The table below lists the surface energy and minimum direct gap of 12 films with (010) faces that contain oxygen, which I calculated with PBEsol in GPAW.

```
crystal         crystal structure    film  surface energy (J/m²)  minimum direct gap (eV)
HfTiO4(010)                    Pc   4.7 Å                   1.03                     3.86
SiGeO4(010)                    Pc  10.2 Å                   1.25                     3.66
ZrTiO4(010)                P2_1/m   7.2 Å                   0.76                     3.39
Sr2ZnWO6(010)              P2_1/c   5.6 Å                   0.96                     3.11
TaVCdO6(010)                   Cm   3.7 Å                   0.69                     2.67
BaSr4O5(010)                 Immm  10.4 Å                   0.49                     2.46
TaVO5(010)                 P2_1/m   5.6 Å                   0.57                     2.23
Ba2LaSbO6(010)               C2/m  12.1 Å                   1.23                     2.19
MgZn3O4(010)                   Cm   6.5 Å                   1.14                     1.81
Sn2PbO3(010)               P2_1/m   5.9 Å                   0.49                     1.41
GeSnO4(010)                  Cmmm  16.4 Å                   1.17                     0.92
PtGeO3(010)                    Cc  11.7 Å                   1.37                     0.38
```

SiGeO4(010) and Ba2LaSbO6(010) have nearly the same surface energy (1.25 J/m² and 1.23 J/m²), but their minimum direct gap differs clearly: 3.66 eV against 2.19 eV. I can make out no clear relation between surface energy and minimum direct gap in this table. Splitting the table into the 3 crystals that contain germanium and the rest, I find mean values of surface energy of 1.26 J/m² and 0.82 J/m².